# Calculated formation energy and lattice parameter a of crystals of space group P4/mbm that contain arsenic

Here we give the formation energy and lattice parameter a of 11 crystals of space group P4/mbm that contain arsenic. The values come from PBE calculations in VASP. Keep in mind that these calculations do not show whether every crystal can be made. Some exist only on paper.

| crystal | formation energy (eV/atom) | a (Å) |
|---|---|---|
| Dy9Ni2As4 | -0.89 | 13.23 |
| Er4Zr5Co2As4 | -0.77 | 12.65 |
| V9Co2As4 | -0.25 | 11.11 |
| Tm4Zr5Fe2As4 | -0.69 | 12.65 |
| Y9Co2As4 | -0.85 | 13.22 |
| Zn2Ni5B2As | -0.19 | 8.71 |
| Dy4Zr5Ni2As4 | -0.81 | 12.68 |
| Dy9Co2As4 | -0.84 | 13.21 |
| Zr9Co2As4 | -0.82 | 12.36 |
| Hf9Co2As4 | -0.73 | 12.31 |
| Zr7Hf2Co2As4 | -0.82 | 12.32 |

Crystals with a larger lattice parameter a mostly have a lower formation energy. There are exceptions. Zr7Hf2Co2As4 and Er4Zr5Co2As4 are a counterexample. With 12.65 Å against 12.32 Å, Er4Zr5Co2As4 has the larger lattice parameter a. But its formation energy is higher: -0.77 eV/atom, against -0.82 eV/atom for Zr7Hf2Co2As4. The lattice parameter a is largest for Dy9Ni2As4 (13.23 Å) and smallest for Zn2Ni5B2As (8.71 Å).